# Calculated mean nearest-neighbour distance, density and formation energy of crystals that contain indium

The table below lists the mean nearest-neighbour distance, density and formation energy of 13 crystals that contain indium, all calculated with r2SCAN in VASP 6.6.1.

```
crystal,mean nearest-neighbour distance (Å),density (g/cm³),formation energy (eV/atom)
Sc2Ga2InN5 (R3m),2.20,6.3,-0.91
In8AgAu (C222),2.86,8.1,-0.09
ThInIr (P-62m),2.91,13.1,-0.89
InAuO (P4_222),2.12,8.8,-0.31
InAuSb (P4/nmm),2.89,9.6,-0.10
In3Te4 (Fd-3m),2.90,5.9,-0.36
Ga4InN5 (R-3m),2.14,7.7,-0.11
Al2In4B2Sb3As5 (Amm2),2.38,5.3,-0.10
Ga5In3C6 (Pm),2.04,6.3,0.67
Lu2ScInN4 (I-4m2),2.30,9.2,-1.55
InAs (wurtzite),2.64,5.5,-0.39
KIn6Cu4 (P-6m2),2.78,7.1,-0.05
AlGaIn2O6 (Cm),1.94,6.0,-2.18
```

The mean nearest-neighbour distance does not follow the formation energy in any obvious way here. The formation energy is highest for Ga5In3C6 (0.67 eV/atom) and lowest for AlGaIn2O6 (-2.18 eV/atom).